# Band gap, density, effective electron mass and mean nearest-neighbour distance of crystals that contain oxygen

This table contains calculated values of the band gap, density, effective electron mass and mean nearest-neighbour distance for 8 crystals that contain oxygen. The calculations were made with PBEsol in SIESTA 5.4.2.

| crystal | structure | band gap (eV) | density (g/cm³) | electron mass (mₑ) | mean nearest-neighbour distance (Å) |
|---|---|---|---|---|---|
| Si3SnO8 | R3m | 2.99 | 2.3 | 1.5 | 1.6406 |
| V2O5 | Pbam | 1.22 | 3.2 | 0.9 | 1.7004 |
| ScAlO3 | R-3c | 3.95 | 4.2 | 2.1 | 1.9141 |
| BaSrO4 | Amm2 | 2.40 | 4.2 | 1.1 | 1.8391 |
| Mg2Zn5CdO8 | P1 | 1.12 | 5.1 | 0.2 | 1.9872 |
| SrSnO3 | Imma | 1.56 | 6.2 | 0.3 | 2.1616 |
| KTaO3 | cubic perovskite | 2.00 | 7.0 | 0.4 | 2.1564 |
| ZrHf2SnO8 | C2/m | 2.23 | 8.8 | 1.2 | 2.1838 |

ZrHf2SnO8 has the largest mean nearest-neighbour distance of the table, 2.1838 Å, and Si3SnO8 the smallest, 1.6406 Å. Where the mean nearest-neighbour distance is larger, the density is usually higher too. This does not hold for SrSnO3 and KTaO3. The mean nearest-neighbour distance of SrSnO3 is larger, 2.1616 Å against 2.1564 Å, while its density is lower, 6.2 g/cm³ against 7.0 g/cm³.